Below are 11 crystals of space group Cm with their mean nearest-neighbour distance and density of states near the Fermi level, as calculated in VASP with PBE. The mean atomic mass is simply derived from the formula, so it does not depend on the calculations.

| crystal | mean nearest-neighbour distance (Å) | DOS within 0.2 eV of the Fermi level (states/eV per atom) | mean atomic mass (u) |
|---|---|---|---|
| SrMg2Al2 | 2.8927 | 0.418 | 38 |
| Cd2FeAgTe4 | 2.7019 | 0.565 | 112 |
| CoRu3Mo2 | 2.6296 | 1.049 | 92 |
| Cu4AgRh | 2.5816 | 0.487 | 77 |
| Cu3AgPt | 2.5773 | 0.338 | 99 |
| Ga4Se2SI | 2.5723 | 0.418 | 74 |
| TaNb3As2P2 | 2.5590 | 0.167 | 84 |
| Zn2PI | 2.5433 | 0.092 | 72 |
| AlGaInBSb4 | 2.5298 | 0.088 | 89 |
| Si4GeC | 2.0975 | 0.068 | 33 |
| Zn3CuO4 | 1.9858 | 0.387 | 40 |

- There is a rough trend that the mean nearest-neighbour distance is larger where the density of states near the Fermi level is higher.
- Zn3CuO4 and Zn2PI do not follow this. The density of states near the Fermi level of Zn3CuO4 is higher (0.387 states/eV per atom versus 0.092 states/eV per atom), but its mean nearest-neighbour distance of 1.9858 Å is smaller than the 2.5433 Å of Zn2PI.
- The same happens with CoRu3Mo2 and SrMg2Al2. Of the two, CoRu3Mo2 has the higher density of states near the Fermi level (1.049 states/eV per atom vs. 0.418 states/eV per atom), while its mean nearest-neighbour distance (2.6296 Å) is smaller than that of SrMg2Al2 (2.8927 Å).
- The highest density of states near the Fermi level in the table belongs to CoRu3Mo2 (1.049 states/eV per atom), the lowest density of states near the Fermi level to Si4GeC (0.068 states/eV per atom).

Whether all of these crystals can be made is not something these calculations show, and a few of them exist only on paper.